This table collects calculated minimum direct gap, density and formation energy for 9 crystals of three elements. The calculations used LDA and were carried out in VASP. Measured volumes are usually slightly larger than those from LDA. The calculated densities are therefore slightly too high.

| crystal | minimum direct gap (eV) | density (g/cm³) | formation energy (eV/atom) |
|---|---|---|---|
| Hf3Si3N8 (R3) | 2.7 | 7.716 | −1.51 |
| NaSnP (P6_3mc) | 1.2 | 3.955 | −0.32 |
| Mg3ZnO4 (P3m1) | 2.2 | 3.647 | −2.66 |
| NbSbC2 (R3m) | 1.3 | 5.479 | 0.78 |
| Cd5Te4S (R3m) | 0.2 | 5.880 | −0.39 |
| Lu2Si3O9 (P6_3/mcm) | 4.5 | 5.460 | −3.43 |
| Si3GeO8 (P3m1) | 4.8 | 2.224 | −2.78 |
| Zr2SiN4 (Pm) | 2.1 | 4.442 | −1.43 |
| Cd3PbSe4 (Cm) | 1.4 | 6.515 | −0.45 |

As a rule, the formation energy falls as the minimum direct gap rises, although individual crystals deviate. Compare NbSbC2 and Cd5Te4S: the minimum direct gap is 1.3 eV for NbSbC2 and 0.2 eV for Cd5Te4S, so NbSbC2 has the larger minimum direct gap. Its formation energy is nevertheless higher, at 0.78 eV/atom against −0.39 eV/atom. The largest and smallest values of minimum direct gap are found for Si3GeO8 (4.8 eV) and Cd5Te4S (0.2 eV) respectively.